Maximum atomic spin moment and gap between filled and empty levels across a set of point defects in crystals that contain oxygen

This table collects calculated values for 8 point defects in crystals that contain oxygen. The properties shown are maximum atomic spin moment and gap between filled and empty levels, and every value comes from LDA calculations in CP2K. Before these calculations, the crystal structures had been relaxed with PBE+D3(BJ).

| crystal | crystal structure | defect | max. spin moment of an atom (μB) | gap between filled and empty levels (eV) |
|---|---|---|---|---|
| Ge2CO2 | I-4m2 | N-doped, −0.5% biaxial strain in the (001) plane, cell of 25 atoms | 0.87 | 0.781 |
| HgO | Pnma | N-doped, cell of 32 atoms | 0.80 | 0.429 |
| V2O5 | Pmmn | 5% N | 0.74 | 0.081 |
| CrO3 | Ama2 | 12.5% V | 0.68 | 0.394 |
| NiO2 | P-3m1 | Ni vacancy, −0.5% biaxial strain in the (0001) plane, cell of 26 atoms | 0.59 | 0.038 |
| AlInO3 | R3m | 8.33% N | 0.58 | 0.000 |
| NaBH8O7 | P-1 | H vacancy (site 2 of 8), cell of 33 atoms | 0.57 | 0.522 |
| CdH2O2 | P-3m1 | 16.7% Ag | 0.41 | 0.584 |

The maximum atomic spin moment and the gap between filled and empty levels show no clear connection in these results. Of all the crystals in the table, N-doped Ge2CO2 has the largest maximum atomic spin moment, at 0.87 μB, and CdH2O2 with 16.7% Ag has the smallest maximum atomic spin moment, at 0.41 μB. It is instructive to compare AlInO3 with 8.33% N with the H vacancy in NaBH8O7. Their maximum atomic spin moment is almost the same (0.58 μB and 0.57 μB), yet the gap between filled and empty levels is 0.000 eV for AlInO3 with 8.33% N and 0.522 eV for the H vacancy in NaBH8O7.